The values in the table were not taken from experiment but calculated with PBE in Quantum ESPRESSO: they gave the surface energy and ionisation energy of 9 films with (10-11) faces.

| crystal | crystal structure | film | surface energy (J/m²) | ionisation energy (eV) |
|---|---|---|---|---|
| GeO2(10-11) | P3_221 | 10.5 Å | 1.2 | 7.60 |
| LaI3(10-11) | P6_3/m | 8.0 Å | 0.2 | 5.61 |
| Sb(10-11) | R-3m | 3.6 Å | 0.2 | 4.86 |
| AlGaO3(10-11) | R-3 | 16.3 Å | 1.7 | 7.04 |
| Al2O3(10-11) | R-3c | 7.9 Å | 2.0 | 7.33 |
| Ga2O3(10-11) | R-3c | 6.3 Å | 0.6 | 7.59 |
| Lu2O3(10-11) | P-3m1 | 10.9 Å | 1.9 | 2.05 |
| SrAl2Si2(10-11) | P-3m1 | 6.5 Å | 0.9 | 4.13 |
| CaAl2Ge2(10-11) | P-3m1 | 6.5 Å | 0.9 | 4.21 |

We found no clear connection between surface energy and ionisation energy among these crystals. We split the table into the 5 crystals that contain oxygen and the others. The mean surface energy was 1.5 J/m² for the first group and 0.6 J/m² for the second.